Crystals that contain cobalt compared by Poisson's ratio and Debye temperature

UPET 0.3.1 calculations with PET-OMat-S gave the Poisson's ratio and Debye temperature of the 19 crystals that contain cobalt in the table.

```
crystal      structure  Poisson's ratio  elastic Debye temperature (K)
CoCuAuSn          P3m1           0.4036                            181
CoAgAu2           C2/m           0.4010                            177
CoNiRu2Si8        P2/m           0.3984                            353
CoNi2IrSi8        P4mm           0.3656                            386
CoPtSi4         P4/mmm           0.3596                            355
Co2Pd2SiGe          Pm           0.3594                            336
CoCu2           I4/mmm           0.3466                            367
Co2NCl            P3m1           0.3460                            332
Ti2Ta2Co5Ni       P4mm           0.3387                            356
Co2PCl           P-4m2           0.3340                            320
Ti4FeCo3         Im-3m           0.3189                            441
CoNiCu            Imm2           0.3163                            431
Al3CoNi            R3m           0.2952                            454
CoIr2Ru             Cm           0.2878                            384
ZrTiCo4Si4        C2/m           0.2871                            526
MgCo4S6            R-3           0.2861                            475
Nb2Co9W            R3m           0.2753                            486
ZrCo6Si2Ge4      P-6m2           0.2609                            507
Co4NiRh           P3m1           0.2606                            482
```

Of all entries, CoCuAuSn reaches the highest Poisson's ratio, 0.4036, while Co4NiRh has the lowest Poisson's ratio, 0.2606. In this table, a higher Debye temperature usually comes with a lower Poisson's ratio. An exception: CoNi2IrSi8 has a higher Debye temperature than Co2PCl (386 K against 320 K), yet its Poisson's ratio is higher (0.3656 against 0.3340).